Calculated with r2SCAN+rVV10 in VASP, the maximum atomic spin moment, density, band gap and volume per atom of 7 crystals that contain bromine are summarized in the following table.

```
crystal,max. spin moment of an atom (μB),density (g/cm³),band gap (eV),volume per atom (Å³)
MoBr3 (P6_3/mcm),1.96,4.91,0.0,28.4
CrBr3 (R-3),3.04,4.58,1.9,26.5
FeBr2 (CdI2 type),3.58,4.88,0.0,24.5
CoBr2 (CdI2 type),2.59,4.97,1.4,24.4
NiBr2 (R-3m),1.51,5.17,1.6,23.4
CuBr2 (CdI2 type),0.46,5.31,0.0,23.3
CrCoS2Br2 (P2_1/m),3.02,4.44,0.4,20.9
```

The maximum atomic spin moment ranges from 0.46 μB for CuBr2 to 3.58 μB for FeBr2. Crystals with a higher density tend to have a smaller maximum atomic spin moment. Exceptions do occur. FeBr2 has a higher density than CrCoS2Br2 (4.88 g/cm³ against 4.44 g/cm³), yet its maximum atomic spin moment is larger (3.58 μB against 3.02 μB). MoBr3 and FeBr2 have nearly the same density (4.91 g/cm³ and 4.88 g/cm³) but clearly different maximum atomic spin moments (1.96 μB and 3.58 μB).